Point defects in crystals that contain tantalum: density of states near the Fermi level and distance to the site's neighbours

What follows is a table of density of states near the Fermi level and distance to the site's neighbours for 13 point defects in crystals that contain tantalum, all of it calculated with PBE in the unnamed plane-wave code.

| crystal | crystal structure | defect | DOS within 0.4 eV of the Fermi level (states/eV per atom) | mean distance to neighbours (Å) |
|---|---|---|---|---|
| TaZnB4 | Pmmm | 6.25% C | 0.19 | 1.653 |
| Ta2VN3 | P3 | 8.33% Ti | 0.17 | 2.153 |
| Ta2Nb3N5 | P-6m2 | 6.67% O | 0.10 | 2.261 |
| Ta5NbN3 | Cm | P-doped, cell of 27 atoms | 0.42 | 2.330 |
| Ta2NbN3 | P-6 | S-doped, cell of 36 atoms | 0.18 | 2.342 |
| TaMoN2 | P-3m1 | Sn-doped, cell of 32 atoms | 0.41 | 2.382 |
| HfTa3C4 | Pm-3m | P-doped, cell of 32 atoms | 0.32 | 2.428 |
| HfTa2C3 | Immm | P-doped, cell of 30 atoms | 0.29 | 2.432 |
| TaWO4 | Cmmm | 6.25% Br | 0.51 | 2.473 |
| TaNbP2 | Imm2 | 6.25% As | 0.24 | 2.590 |
| TiTaAl4 | Amm2 | Ge-doped, cell of 36 atoms | 0.46 | 2.862 |
| TaFe2 | P6_3/mmc | Sn-doped, cell of 36 atoms | 1.21 | 2.868 |
| TaAsBr | – | 25% Ge, sheet | 0.58 | 3.100 |

Sn-doped TaFe2 has the highest density of states near the Fermi level here (1.21 states/eV per atom), while Ta2Nb3N5 with 6.67% O sits at the other end with 0.10 states/eV per atom. Crystals with a larger distance to the site's neighbours mostly turn out to have a higher density of states near the Fermi level as well. The tendency does not hold for TaNbP2 with 6.25% As compared with P-doped Ta5NbN3. Although the distance to the site's neighbours of TaNbP2 with 6.25% As is larger (2.590 Å against 2.330 Å), its density of states near the Fermi level, 0.24 states/eV per atom, is lower than the 0.42 states/eV per atom of P-doped Ta5NbN3. Likewise, Ta2Nb3N5 with 6.67% O has a larger distance to the site's neighbours than TaZnB4 with 6.25% C (2.261 Å and 1.653 Å), while the density of states near the Fermi level of Ta2Nb3N5 with 6.67% O, 0.10 states/eV per atom, is lower than the 0.19 states/eV per atom of TaZnB4 with 6.25% C. With a distance to the site's neighbours of 2.862 Å for Ge-doped TiTaAl4 and 2.868 Å for Sn-doped TaFe2, the two are nearly alike in that respect. Their densities of states near the Fermi level, 0.46 states/eV per atom and 1.21 states/eV per atom, are not.